The table below lists 9 crystals that contain molybdenum with their mean nearest-neighbour distance and elastic constant C44. All values were calculated with PET-OMat-S in UPET.

| crystal | structure | mean nearest-neighbour distance (Å) | C44 (GPa) |
|---|---|---|---|
| Ag6MoSiO8 | R3 | 1.893 | 14.5 |
| NbRu2Mo | P4mm | 2.605 | 64.6 |
| Ta2Mo | P-3m1 | 2.777 | 69.8 |
| Co9Mo | P-6m2 | 2.470 | 80.7 |
| Al5AgWMo | P4/mmm | 2.745 | 85.9 |
| AlMo3 | Fm-3m | 2.721 | 87.1 |
| MoSiGe | I4mm | 2.638 | 147.2 |
| Ti3Mo2C2N3 | R3m | 2.127 | 153.9 |
| Ta2NbMoP4 | P3m1 | 2.517 | 183.9 |

The largest mean nearest-neighbour distance in the table belongs to Ta2Mo, with 2.777 Å, and the smallest to Ag6MoSiO8, with 1.893 Å. For these crystals, the elastic constant C44 and the mean nearest-neighbour distance appear to be unrelated.